Using VASP 6.6.1 with rev-vdW-DF2, the density, volume per atom and formation energy were calculated for 6 crystals that contain tellurium, and the results are collected in the table below. The column with the mean atomic mass follows from the formula alone and is not a calculated result.

```
crystal      structure  mean atomic mass (u)  density (g/cm³)  volume per atom (Å³)  formation energy (eV/atom)
WSnTe4          Pmn2_1                135.49              7.6                 29.50                       0.015
Na2Ga2TeSe3       P3m1                 68.74              4.0                 28.39                      -0.203
Sn4Te4SeS3        P3m1                 96.70              5.9                 27.41                      -0.217
Ti4Te4SeS3        P3m1                 73.08              5.1                 23.71                      -1.063
WTeS             P-6m2                114.50              8.9                 21.39                      -0.427
WTeO6             Pmmn                 50.93              6.9                 12.20                      -1.430
```

WSnTe4 has the largest volume per atom in the table (29.50 Å³), while the smallest volume per atom belongs to WTeO6 (12.20 Å³). As a rough trend, the formation energy is higher for crystals whose volume per atom is larger. Ti4Te4SeS3 departs from this tendency: its volume per atom is larger than that of WTeS (23.71 Å³ against 21.39 Å³), yet its formation energy is lower (-1.063 eV/atom against -0.427 eV/atom). Taking only the 3 crystals that contain selenium, the mean volume per atom comes out as 26.50 Å³, compared with 21.03 Å³ for the remaining ones.

These results do not show whether each crystal can be produced in practice, and some of the structures exist only on paper.